## Crystals that contain tin compared by maximum atomic spin moments

Below are 9 crystals that contain tin. Their maximum atomic spin moments were calculated using r2SCAN+rVV10 as implemented in VASP 6.6.1. The geometries used here come from an earlier relaxation with PBE+D3(BJ). Note on the columns: the mean atomic mass is taken from the formula, not calculated.

| crystal | mean atomic mass (u) | max. spin moment of an atom (μB) |
|---|---|---|
| VSnTe4 (P3m1) | 113.34 | 1.94 |
| VSnTe4 (P2/m) | 113.34 | 1.63 |
| VSnSe4 (P-3m1) | 80.92 | 1.53 |
| VSnSe4 (P3m1) | 80.92 | 1.50 |
| VSn3SeS7 (P3m1) | 59.21 | 1.38 |
| VSnS4 (P3m1) | 49.65 | 1.28 |
| VSn3S8 (P2/m) | 55.30 | 1.17 |
| VSn2S6 (C2/m) | 53.41 | 1.16 |
| CuSn3O4 (P4mm) | 60.46 | 0.58 |

- The largest maximum atomic spin moment belongs to VSnTe4 (P3m1) (1.94 μB), the smallest maximum atomic spin moment to CuSn3O4 (0.58 μB).
- In most cases a crystal with a larger maximum atomic spin moment also has a higher mean atomic mass.
- Compare VSnS4 and CuSn3O4: 1.28 μB against 0.58 μB for the maximum atomic spin moment, but 49.65 u against 60.46 u for the mean atomic mass, so the mean atomic mass of VSnS4 is lower despite its larger maximum atomic spin moment.
- The maximum atomic spin moment increases step by step along VSnS4 1.28 μB, VSnSe4 (P3m1) 1.50 μB, VSnTe4 (P3m1) 1.94 μB, in which only one element changes down its group.